### Calculated densities of states near the Fermi level of crystals of space group Cm

Calculations with PBE in CP2K 2026.2 were carried out for 6 crystals of space group Cm. The resulting densities of states near the Fermi level are summarized in the table. Prior to these calculations, the structures were relaxed with rev-vdW-DF2. The column of mean atomic masses is given by the formula of each crystal rather than by the calculations.

| crystal | mean atomic mass (u) | DOS within 0.2 eV of the Fermi level (states/eV per atom) |
|---|---|---|
| NbWS4 | 67 | 0.44 |
| Ni2AsPSe6 | 70 | 0.72 |
| Te3CO | 82 | 0.32 |
| SiTe3O | 85 | 0.32 |
| NbWSe4 | 99 | 0.50 |
| NbWTe4 | 131 | 0.53 |

No clear relation between density of states near the Fermi level and mean atomic mass is apparent in this table. A steady rise in the density of states near the Fermi level is observed when a single element is replaced by its heavier group homologues (NbWS4 0.44 states/eV per atom, NbWSe4 0.50 states/eV per atom, NbWTe4 0.53 states/eV per atom).